We report the elastic constant C12, Young's modulus and elastic constant C44 of 16 crystals that contain phosphorus, calculated at the PET-OMAD-S level with UPET 0.3.1.

| crystal | structure | C12 (GPa) | Young's modulus (GPa) | C44 (GPa) |
|---|---|---|---|---|
| K2TaPO6 | Fm-3m | 111.73 | 372.6 | 155.84 |
| Li2TaPO6 | P4/m | 140.38 | 323.0 | 102.47 |
| AlGa5PN5 | P3m1 | 112.06 | 205.4 | 74.75 |
| Sc2PC2 | I4/mmm | 161.53 | 175.3 | 41.00 |
| TaP | rock salt | 92.30 | 172.9 | 32.01 |
| Ga3InB2P6 | P-4m2 | 41.78 | 137.4 | 61.23 |
| Ga3As2P | P3m1 | 42.72 | 97.6 | 33.54 |
| Al7As5P2 | R3m | 46.63 | 96.0 | 32.76 |
| Ga6SbAs2P3 | P3m1 | 47.05 | 90.6 | 30.43 |
| Al3SbAsP | P3m1 | 41.97 | 83.7 | 30.11 |
| CdSnP2 | R3m | 51.82 | 59.8 | 20.53 |
| Ge3P4 | Fd-3m | 81.41 | 59.5 | 44.15 |
| In4SbP3 | R3m | 39.78 | 59.4 | 17.17 |
| CuGeP2 | I-42d | 89.82 | 56.0 | 28.39 |
| Li2CuPS4 | I-4 | 32.00 | 47.9 | 29.62 |
| NaHgP | P6_3mc | 35.03 | 42.1 | 5.98 |

Crystals with a higher elastic constant C44 tend to have a higher Young's modulus as well. An exception appears for Ge3P4 and TaP, where Ge3P4 has the higher elastic constant C44 (44.15 GPa against 32.01 GPa) but a lower Young's modulus (59.5 GPa against 172.9 GPa). For the 3 crystals that contain tantalum, the elastic constant C44 averages 96.77 GPa. The other crystals average 34.59 GPa.